Computed band gap and electronic permittivity of selected crystals that contain chlorine

Using LDA in Quantum ESPRESSO 7.5, I worked out the band gap and electronic permittivity for 10 crystals that contain chlorine, and these calculated values make up the table below. The geometries come from an earlier relaxation with PBEsol. The mean atomic mass in the table is not a calculated result, as it follows directly from the chemical formula.

| crystal | structure | band gap (eV) | mean atomic mass (u) | electronic relative permittivity |
|---|---|---|---|---|
| Ca2AsCl | P3m1 | 1.55 | 47.6 | 5.3 |
| Ca3AsCl3 | Pm-3m | 1.56 | 43.1 | 4.8 |
| NaAgCl2 | P4/mmm | 1.03 | 50.4 | 4.1 |
| CsKCd2Cl6 | Fm-3m | 1.48 | 61.0 | 3.6 |
| Li3ClO | Pm-3m | 4.65 | 14.5 | 3.3 |
| CaClF | P4/nmm | 5.37 | 31.5 | 3.2 |
| Cs2GeCl6 | Fm-3m | 2.00 | 61.2 | 3.1 |
| K2ICl | P4/mmm | 3.95 | 60.1 | 2.7 |
| Cs3BrCl2 | P-6m2 | 4.18 | 91.6 | 2.6 |
| KCl | rock salt | 4.81 | 37.3 | 2.4 |

- In most cases a higher electronic permittivity goes with a smaller band gap.
- CaClF and Cs3BrCl2 are a case where the tendency fails, since CaClF has the higher electronic permittivity (3.2 compared with 2.6) but a band gap that is larger (5.37 eV compared with 4.18 eV).
- A further exception is found with Ca2AsCl and NaAgCl2. Here Ca2AsCl has the higher electronic permittivity (5.3 against 4.1), yet its band gap is larger than that of NaAgCl2 (1.55 eV against 1.03 eV).
- Looking at the electronic permittivity, the two ends of the range are Ca2AsCl at 5.3 and KCl at 2.4.
- If the table is split into the 3 crystals that contain calcium and the remainder, the mean electronic permittivity is 4.4 for the first group and 3.1 for the second.